A computational survey of volume per atom and density of states near the Fermi level in crystals of four elements

The following table summarizes calculated volume per atom and density of states near the Fermi level for 8 crystals of four elements. The calculations employed PBEsol as implemented in VASP. Unlike the other columns, the mean atomic mass is determined by the formula alone and not by the calculations.

| crystal | structure | mean atomic mass (u) | volume per atom (Å³) | DOS within 0.2 eV of the Fermi level (states/eV per atom) |
|---|---|---|---|---|
| RbScRu2O6 | I-42m | 42.9 | 11.46 | 0.6 |
| LaCu2PS2 | I4/mmm | 60.2 | 21.87 | 1.3 |
| Ti2PtMoSi4 | Pm | 62.4 | 14.64 | 0.5 |
| NbSn2BiO6 | P4/mmm | 63.5 | 14.74 | 0.3 |
| HfNbPb2O6 | I4mm | 78.2 | 13.59 | 0.4 |
| GaIn2Sb2N | I-4m2 | 92.8 | 25.24 | 0.3 |
| ZrCdPbTe4 | R3m | 131.6 | 30.23 | 0.4 |
| Sr2InCdHg4 | R-3m | 150.6 | 25.31 | 0.4 |

The volume per atom ranges from 11.46 Å³ for RbScRu2O6 to 30.23 Å³ for ZrCdPbTe4. With some exceptions, the crystals with a larger volume per atom also show a higher mean atomic mass. A counterexample is given by LaCu2PS2 and HfNbPb2O6. With a volume per atom of 21.87 Å³, LaCu2PS2 exceeds HfNbPb2O6 (13.59 Å³) in this respect, but its mean atomic mass, 60.2 u, is lower than the 78.2 u found for HfNbPb2O6. Separating the 3 crystals that contain oxygen from the rest gives mean volume per atom values of 13.26 Å³ and 23.46 Å³, respectively.

Calculations of this kind do not establish whether all of these crystals can be synthesised, and some of them exist only as hypothetical structures.